### Crystals that contain gallium: band gaps

The rows hold 6 crystals that contain gallium. Their band gaps are calculated values, obtained with AK13 in VASP. The geometries come from an earlier relaxation with HSE06. The mean atomic mass is not a calculated result. It follows from the formula.

| crystal | structure | mean atomic mass (u) | band gap (eV) |
|---|---|---|---|
| Ga2Cu2Te3S | C2 | 85.2 | 1.034 |
| ScGaB2O6 | R-3 | 23.2 | 4.958 |
| GaAlN2 | P3m1 | 31.2 | 3.856 |
| Ga2Cu2Te3S | Pc | 85.2 | 0.680 |
| GaBiO3 | Cm | 65.3 | 3.554 |
| GaN | wurtzite | 41.9 | 2.775 |

- Where the band gap is larger, the mean atomic mass is mostly lower.
- Exceptions exist. Take GaBiO3: its band gap, 3.554 eV, is larger than that of GaN, 2.775 eV. Yet its mean atomic mass, 65.3 u, is higher than that of GaN, 41.9 u.
- The band gap ranges from 0.680 eV for Ga2Cu2Te3S (Pc) to 4.958 eV for ScGaB2O6.